### Crystals that contain chlorine: maximum zone-centre phonon frequency without LO shift, minimum optical phonon frequency, Young's modulus and elastic constant C11

This table collects maximum zone-centre phonon frequency without LO shift, minimum optical phonon frequency, Young's modulus and elastic constant C11 for 18 crystals that contain chlorine, each calculated with PET-MAD-S 1.6 in UPET.

```
crystal,"max. phonon at Γ, no LO shift (cm⁻¹)",min. optical phonon at Γ (cm⁻¹),Young's modulus (GPa),C11 (GPa)
Sc2PCl3 (P4/mmm),279.9,71.3,106.09,151.8
ZrBN2Cl (I-4m2),1695.9,160.7,95.55,172.4
La2AsClF2 (P4mm),287.8,63.9,80.74,119.8
BaSrLi2Cl6 (P4/mmm),372.1,-55.9,57.32,75.0
Sr2ClF3 (R3m),335.6,67.4,53.36,85.8
Li6MgCl8 (Fm-3m),400.4,111.5,49.41,53.0
LiAgCl2 (R-3m),276.4,83.9,38.53,54.9
Cs2AgAsCl6 (P4/mmm),245.9,-149.3,35.34,60.6
Cs2AuAsCl6 (P4/mmm),247.4,-116.2,33.14,67.1
LaCuNCl (R3m),671.7,91.7,32.44,84.4
Na2LiBr2Cl (P3m1),299.0,63.2,31.95,38.0
K4BrCl3 (R-3m),195.1,53.7,27.27,31.8
CsSnBrCl2 (P4/mmm),72.1,-42.6,25.97,50.9
KHCl2 (I4/mcm),833.6,74.2,24.76,35.6
Cd2PCl (P3m1),311.2,36.8,23.21,68.1
K5ICl4 (P4/mmm),198.3,-48.7,20.67,24.6
Cs3BrCl2 (P-6m2),149.1,35.9,14.73,17.4
Pb2SbCl (P3m1),140.0,43.2,9.60,34.6
```

Crystals with a higher elastic constant C11 mostly have a higher Young's modulus as well. Compare LaCuNCl with Li6MgCl8. LaCuNCl has the higher elastic constant C11, 84.4 GPa against 53.0 GPa, and still its Young's modulus of 32.44 GPa is lower than the 49.41 GPa of Li6MgCl8. The highest elastic constant C11 in the table belongs to ZrBN2Cl, at 172.4 GPa, and the lowest to Cs3BrCl2, at 17.4 GPa. Negative entries in the phonon table stand for imaginary frequencies. Any imaginary frequency means the structure is not stable in this form. Such calculations leave open whether all of these crystals can be made, since some exist only on paper.